Computed mean nearest-neighbour distance and surface energy for a set of films that contain arsenic

Calculated values of mean nearest-neighbour distance and surface energy are given for 20 films that contain arsenic. All calculations were carried out in UPET at the PET-OMAD-S level.

| crystal | crystal structure | film | mean nearest-neighbour distance (Å) | surface energy (J/m²) |
|---|---|---|---|---|
| Nb2As3P(010) | Cm | 5.0 Å | 2.50 | 1.713 |
| TaAs2(100) | C2/m | 16.2 Å | 2.60 | 1.572 |
| NiAs(10-10) | NiAs type | 12.6 Å | 2.38 | 0.914 |
| Al4GaAs4P(11-20) | R3m | 6.0 Å | 2.41 | 0.825 |
| Al3SbAs2(010) | Imm2 | 6.3 Å | 2.49 | 0.793 |
| Al6As5P(010) | Cm | 12.0 Å | 2.41 | 0.781 |
| BaPtAs(001) | P2_13 | 10.1 Å | 2.69 | 0.741 |
| Ga5As3P2(11-20) | R3m | 8.0 Å | 2.38 | 0.710 |
| AlGa2As3(010) | Imm2 | 18.1 Å | 2.44 | 0.633 |
| Ga5SbAs4(010) | Imm2 | 10.2 Å | 2.47 | 0.617 |
| In2AsP(110) | I-42d | 8.5 Å | 2.55 | 0.603 |
| Ga2In3As4P(100) | Imm2 | 8.4 Å | 2.51 | 0.564 |
| AlGa2Sb2As(11-20) | P3m1 | 8.5 Å | 2.55 | 0.530 |
| InAs(110) | zinc blende | 13.1 Å | 2.62 | 0.522 |
| In3SbAsP(100) | Imm2 | 8.6 Å | 2.61 | 0.496 |
| Mg2Sn2As3(11-20) | R3m | 4.0 Å | 2.70 | 0.450 |
| In3SbAs2(11-20) | P3m1 | 8.8 Å | 2.66 | 0.445 |
| In5As3N2(11-20) | R3m | 7.9 Å | 2.32 | 0.339 |
| GaInSbAs(11-20) | P3m1 | 8.7 Å | 2.56 | 0.312 |
| Cu2AsBr(11-20) | P3m1 | 5.3 Å | 2.33 | 0.041 |

The mean nearest-neighbour distances range from 2.32 Å for In5As3N2(11-20) to 2.70 Å for Mg2Sn2As3(11-20). No tendency linking the surface energy to the mean nearest-neighbour distance could be identified from these data.